I ran PW91 calculations in SIESTA 5.4.2 for 12 crystals that contain oxygen and collected their minimum direct gap, density and mean nearest-neighbour distance in the table below.

```
crystal    structure  minimum direct gap (eV)  density (g/cm³)  mean nearest-neighbour distance (Å)
LiCr4BiO8      I-4m2                    1.421             5.64                                2.035
SnO2          P6_222                    1.575             3.59                                1.983
WSnO5           I4mm                    1.694             4.70                                1.871
BaAg2O2     I4_1/amd                    1.710             6.60                                2.202
HfSnO4          Pnc2                    2.453             7.97                                2.059
GeO2          P6_222                    2.603             3.43                                1.776
Ta2O5           Cmmm                    2.723             7.47                                1.943
GeO2          P3_121                    2.912             4.14                                1.792
LaClO         P4/nmm                    4.073             5.29                                2.666
Si3GeO8          P-4                    5.010             2.69                                1.658
SiO2          P6_222                    5.691             2.37                                1.632
CO2           P6_222                    5.990             2.93                                1.407
```

The density ranges from 2.37 g/cm³ for SiO2 to 7.97 g/cm³ for HfSnO4. Sorting the table by mean nearest-neighbour distance puts most crystals in a similar order by density, so a larger mean nearest-neighbour distance usually means a higher density. An example against the trend: LaClO has a larger mean nearest-neighbour distance than Ta2O5, 2.666 Å compared with 1.943 Å, and still a lower density, 5.29 g/cm³ compared with 7.47 g/cm³. I split the table into the 3 crystals that contain germanium and the remainder. The mean density is 3.42 g/cm³ in the first group and 5.17 g/cm³ in the second. I expect the PW91 volumes to be slightly larger than measured ones, which makes the densities slightly too low.